**Results for crystals of space group Pm-3m that contain boron: Young's modulus, transverse speed of sound, longitudinal speed of sound and lattice parameter a**

For 14 crystals of space group Pm-3m that contain boron, the Young's modulus, transverse speed of sound, longitudinal speed of sound and lattice parameter a were calculated with MACE-MPA-0 in MACE 0.3.16. The results are given in the following table.

\begin{tabular}{lrrrr}
\hline
crystal & Young's modulus (GPa) & transverse speed of sound (km/s) & longitudinal speed of sound (km/s) & a (Å) \\
\hline
Sc3PbB & 131 & 3.15 & 4.954 & 4.6868 \\
Sc3BBi & 120 & 2.95 & 4.791 & 4.6788 \\
Sc3TlB & 104 & 2.73 & 4.538 & 4.6667 \\
Sc3InB & 123 & 3.44 & 5.639 & 4.6512 \\
Sc3SnB & 143 & 3.74 & 5.896 & 4.6385 \\
Mg3InB & 54 & 2.44 & 4.946 & 4.5961 \\
Li3InB & 41 & 2.34 & 4.114 & 4.3376 \\
BaB6 & 295 & 5.29 & 8.693 & 4.2507 \\
SrB6 & 229 & 5.12 & 9.003 & 4.1794 \\
LaB6 & 267 & 4.74 & 8.569 & 4.1758 \\
PrB6 & 232 & 4.35 & 8.198 & 4.1705 \\
CaB6 & 151 & 4.78 & 9.513 & 4.1293 \\
CeB6 & 218 & 4.14 & 7.805 & 4.1182 \\
YB6 & 137 & 3.71 & 8.008 & 4.1142 \\
\hline
\end{tabular}

The lattice parameter a tends to decrease as the longitudinal speed of sound increases. Crystals whose longitudinal speed of sound is higher mostly show a smaller lattice parameter a. This does not hold for Sc3PbB and Li3InB. The longitudinal speed of sound is 4.954 km/s for Sc3PbB and 4.114 km/s for Li3InB, whereas the lattice parameter a is 4.6868 Å for Sc3PbB and 4.3376 Å for Li3InB, so that the lattice parameter a of Sc3PbB is larger.

A monotonic increase in lattice parameter a is seen down the group in the series CaB6 4.1293 Å, SrB6 4.1794 Å, BaB6 4.2507 Å. For the 5 crystals in the table that contain scandium, the mean lattice parameter a amounts to 4.6644 Å. The remaining crystals average 4.2302 Å. At 4.6868 Å, the lattice parameter a of Sc3PbB is the largest in this set. That of YB6, at 4.1142 Å, is the smallest.